**A table of mean nearest-neighbour distance, electron affinity, minimum direct gap and ionisation energy for films that contain oxygen**

This table collects calculated mean nearest-neighbour distance, electron affinity, minimum direct gap and ionisation energy for 20 films that contain oxygen, obtained with r2SCAN in VASP 6.6.1.

\begin{tabular}{lrrrrrr}
\hline
crystal & crystal structure & film & mean nearest-neighbour distance (Å) & electron affinity (eV) & minimum direct gap (eV) & ionisation energy (eV) \\
\hline
La2ZnNiO6(11-20) & R-3 & 8.2 Å & 1.9721 & 5.6 & 0.796 & 6.313 \\
Zn2AgBO4(100) & I-42m & 9.5 Å & 1.7030 & 5.5 & 1.073 & 6.563 \\
SnSiO4(010) & P2\_12\_12 & 7.4 Å & 1.7428 & 5.0 & 2.324 & 7.302 \\
TaVO5(010) & P2\_1/m & 7.4 Å & 1.7701 & 5.0 & 2.021 & 6.927 \\
In2O3(0001) & R-3c & 9.7 Å & 2.0812 & 4.6 & 1.919 & 6.544 \\
AlInO3(11-20) & R3c & 10.3 Å & 1.9075 & 4.4 & 2.397 & 6.816 \\
Al4GeO8(001) & C2/m & 15.2 Å & 1.7830 & 4.1 & 2.775 & 6.870 \\
SrCaTi2O6(100) & I-42m & 10.8 Å & 1.9845 & 3.5 & 2.980 & 6.523 \\
ZrGeO4(001) & I4\_1/a & 5.3 Å & 1.8319 & 3.4 & 4.439 & 7.708 \\
MgZnO2(11-20) & P-6m2 & 3.5 Å & 1.9318 & 3.0 & 3.318 & 4.942 \\
Al2O3(11-20) & R3m & 7.5 Å & 1.7879 & 3.0 & 4.112 & 6.953 \\
Ba2YNbO6(110) & Fm-3m & 8.9 Å & 2.1531 & 2.8 & 2.718 & 5.499 \\
BaWO4(001) & I4\_1/a & 12.5 Å & 1.9484 & 2.2 & 5.000 & 7.208 \\
MgO(11-20) & wurtzite & 8.3 Å & 1.9282 & 2.1 & 3.708 & 5.830 \\
Li2SiO3(110) & Cmc2\_1 & 9.2 Å & 1.6859 & 2.1 & 5.246 & 7.133 \\
YAlO3(11-20) & R-3c & 7.9 Å & 1.9268 & 2.1 & 4.628 & 6.716 \\
Y2O3(010) & Pccn & 18.2 Å & 2.1647 & 1.5 & 2.438 & 3.945 \\
CaSO4(100) & Cmcm & 10.5 Å & 1.6204 & 1.3 & 6.542 & 7.774 \\
La2O3(0001) & P-3m1 & 18.1 Å & 2.4311 & 1.3 & 4.447 & 5.697 \\
YOF(100) & P4/nmm & 3.8 Å & 2.1475 & 1.1 & 5.176 & 5.876 \\
\hline
\end{tabular}

Crystals with a higher ionisation energy mostly have a smaller mean nearest-neighbour distance. The tendency does not hold for BaWO4(001) and Zn2AgBO4(100). Although the ionisation energy of BaWO4(001) is higher (7.208 eV against 6.563 eV), its mean nearest-neighbour distance is larger (1.9484 Å against 1.7030 Å).